Values of change in volume per atom and distance to the site's neighbours for point defects in crystals that contain arsenic

Below are 8 point defects in crystals that contain arsenic with their change in volume per atom and distance to the site's neighbours. The values come from calculations with SevenNet-l3i5, run in SevenNet.

\begin{tabular}{lrrrr}
\hline
crystal & crystal structure & defect & change in volume (\%) & mean distance to neighbours (Å) \\
\hline
Al3B2As3P2 & R3m & C-doped, cell of 30 atoms & -3.107 & 1.617 \\
Al2GaInSbAs3 & P1 & 25\% Ge & -1.279 & 2.505 \\
In2AsN & Pmn2\_1 & 12.5\% S, +2.4\% biaxial strain in the (001) plane & -0.416 & 2.645 \\
Al3AsN2 & Imm2 & Ge-doped, cell of 30 atoms & 0.103 & 2.444 \\
Al2GaSb2As & P3m1 & Te-doped, cell of 24 atoms & 0.560 & 2.754 \\
Nb3AsP2 & Imm2 & 16.7\% Pb & 1.425 & 2.759 \\
GaIn2As3 & P3m1 & 5.56\% Te & 1.604 & 2.886 \\
Al5As3P2 & R3m & Pb-doped, cell of 40 atoms & 1.826 & 2.682 \\
\hline
\end{tabular}

Of these crystals, Pb-doped Al5As3P2 has the largest change in volume per atom, at 1.826 %. C-doped Al3B2As3P2 has the smallest change in volume per atom, at -3.107 %. Crystals with a larger change in volume per atom mostly have a larger distance to the site's neighbours too. Not every pair fits. For Pb-doped Al5As3P2 the change in volume per atom is 1.826 %, for Nb3AsP2 with 16.7% Pb it is 1.425 %, so Pb-doped Al5As3P2 has the larger change in volume per atom. Its distance to the site's neighbours, 2.682 Å, is still smaller than that of Nb3AsP2 with 16.7% Pb, 2.759 Å.